**Elastic constant C33, mean nearest-neighbour distance and minimum optical phonon frequency of crystals of space group R-3m**

For 10 crystals of space group R-3m, the elastic constant C33, mean nearest-neighbour distance and minimum optical phonon frequency were calculated with MACE-MPA-0 in MACE and collected in the table below.

\begin{tabular}{lrrr}
\hline
crystal & C33 (GPa) & mean nearest-neighbour distance (Å) & min. optical phonon at Γ (cm⁻¹) \\
\hline
HfTaSi2 & 183.92 & 2.5876 & 98 \\
CoRuSi4 & 218.64 & 2.3334 & 86 \\
Nb2V2MoC5 & 455.79 & 2.1536 & -54 \\
In2TeS & 42.59 & 2.9582 & 59 \\
Ta8C5 & 417.50 & 2.1815 & 108 \\
CdCN2 & 236.97 & 1.5291 & 153 \\
La2AgAu4Pb & 93.29 & 3.0682 & 27 \\
Ti2CO & 377.90 & 2.1333 & 185 \\
Al4Ge & 57.16 & 2.4778 & -43 \\
Zr3Ta5C8 & 610.28 & 2.2563 & 62 \\
\hline
\end{tabular}

- The elastic constant C33 was highest for Zr3Ta5C8 and lowest for In2TeS, with values of 610.28 GPa and 42.59 GPa.
- In most pairs of crystals, the one with the larger mean nearest-neighbour distance had the lower elastic constant C33.
- Not every pair followed it. Zr3Ta5C8 had a larger mean nearest-neighbour distance than CdCN2 (2.2563 Å against 1.5291 Å), but an elastic constant C33 of 610.28 GPa, which was higher than the 236.97 GPa of CdCN2.

The table recorded imaginary phonon frequencies as negative values. Their presence meant that the structure, in this form, was not stable.